# Electron affinity, ionisation energy and band gap across films with (11-20) faces that contain phosphorus

The numbers in this table are calculated, not measured: electron affinity, ionisation energy and band gap for 6 films with (11-20) faces that contain phosphorus, from HSE06 runs in the unnamed code. The crystal structures were relaxed beforehand with r2SCAN.

```
crystal             crystal structure    film  electron affinity (eV)  ionisation energy (eV)  band gap (eV)
SrCaCu2P2(11-20)                P-3m1   8.0 Å                    2.35                    3.70            1.3
AlInP2(11-20)                     R3m   8.0 Å                    3.84                    5.95            2.1
Sc2BiP(11-20)                P6_3/mmc   3.8 Å                    4.44                    5.84            1.4
CsCd4P3(11-20)                   R-3m  10.9 Å                    3.48                    4.27            0.8
Ga2In3As3P2(11-20)                R3m   4.1 Å                    3.39                    5.73            2.3
Al3GaP2N2(11-20)                 P3m1   8.7 Å                    3.67                    5.54            1.9
```

Ionisation energy and electron affinity tend to go up together here: where the ionisation energy is higher, the electron affinity is mostly larger as well. Compare AlInP2(11-20) with Sc2BiP(11-20): ionisation energy is 5.95 eV and 5.84 eV, electron affinity is 3.84 eV and 4.44 eV. So AlInP2(11-20) has the higher ionisation energy but the smaller electron affinity.